# Results for crystals of space group P3m1 that contain nitrogen: density of states near the Fermi level and lattice parameter a

I ran rev-vdW-DF2 calculations in VASP for 15 crystals of space group P3m1 that contain nitrogen, and the table gives the resulting density of states near the Fermi level and lattice parameter a. The mean atomic mass requires no calculation beyond the formula itself.

<table>
<tr><th>crystal</th><th>mean atomic mass (u)</th><th>DOS within 0.2 eV of the Fermi level (states/eV per atom)</th><th>a (Å)</th></tr>
<tr><td>SiSnSbN</td><td>70.64</td><td>0.1</td><td>3.79</td></tr>
<tr><td>AuBIN</td><td>87.17</td><td>0.3</td><td>3.71</td></tr>
<tr><td>ZrPbAsN</td><td>96.84</td><td>0.4</td><td>3.47</td></tr>
<tr><td>HfPbAsN</td><td>118.65</td><td>0.4</td><td>3.43</td></tr>
<tr><td>AlSbPN</td><td>48.43</td><td>0.2</td><td>3.33</td></tr>
<tr><td>GaBSbN</td><td>54.08</td><td>0.3</td><td>3.27</td></tr>
<tr><td>Ga4SbN3</td><td>55.33</td><td>0.1</td><td>3.19</td></tr>
<tr><td>CdSiNCl</td><td>47.49</td><td>0.3</td><td>3.16</td></tr>
<tr><td>AlGa2SbN2</td><td>52.70</td><td>0.2</td><td>3.16</td></tr>
<tr><td>Al2Ga2AsN3</td><td>38.79</td><td>0.1</td><td>3.11</td></tr>
<tr><td>AlTlPN</td><td>69.09</td><td>0.5</td><td>3.10</td></tr>
<tr><td>Nb2Mo2CN3</td><td>53.97</td><td>0.3</td><td>2.90</td></tr>
<tr><td>Al2B2AsN3</td><td>24.07</td><td>0.1</td><td>2.77</td></tr>
<tr><td>InB2AsN2</td><td>39.90</td><td>0.1</td><td>2.71</td></tr>
<tr><td>GaB2PN2</td><td>25.06</td><td>0.1</td><td>2.59</td></tr>
</table>

The largest lattice parameter a in the table belongs to SiSnSbN (3.79 Å), and the smallest to GaB2PN2 (2.59 Å). As a rule, though not without exceptions, a higher mean atomic mass goes together with a larger lattice parameter a in this table. An exception is AlTlPN: its mean atomic mass (69.09 u) is higher than that of AlSbPN (48.43 u), yet its lattice parameter a (3.10 Å) is smaller than that of AlSbPN (3.33 Å).

It should be kept in mind that such calculations do not show whether every one of these crystals can be made. Some are known only as hypothetical structures.